## Crystals that contain scandium: formation energy and bulk modulus

For this exercise I calculated the formation energy and bulk modulus of 7 crystals that contain scandium with PET-OMAD-S, running UPET, and collected the results in the table below. Only the mean atomic mass is not a calculated result here. The formula determines it.

| crystal | mean atomic mass (u) | formation energy (eV/atom) | bulk modulus (GPa) |
|---|---|---|---|
| ScCu2 (I4/mmm) | 57.35 | -0.2534 | 108 |
| YSc2InN4 (I-4m2) | 43.71 | -1.4138 | 180 |
| YSc4InN6 (C2/m) | 38.97 | -1.6464 | 187 |
| Sc2GaC2 (I4/mmm) | 36.73 | -0.4387 | 131 |
| Sc2AlInN4 (C2/m) | 35.97 | -1.2609 | 204 |
| YSc4Al4InN10 (P-1) | 31.58 | -1.4376 | 194 |
| ScBN2 (P4/mmm) | 20.95 | -0.1072 | 233 |

- Of all entries, ScBN2 has the highest bulk modulus, at 233 GPa, and ScCu2 the lowest, at 108 GPa.
- A higher mean atomic mass tends to come with a lower bulk modulus here, although the pattern is not strict.
- Among the exceptions I count YSc2InN4 and Sc2GaC2. Here the crystal with the higher mean atomic mass, YSc2InN4 (43.71 u against 36.73 u), has the higher bulk modulus (180 GPa against 131 GPa).

Keep in mind that these calculations say nothing about whether each crystal can actually be made. Some are known only on paper.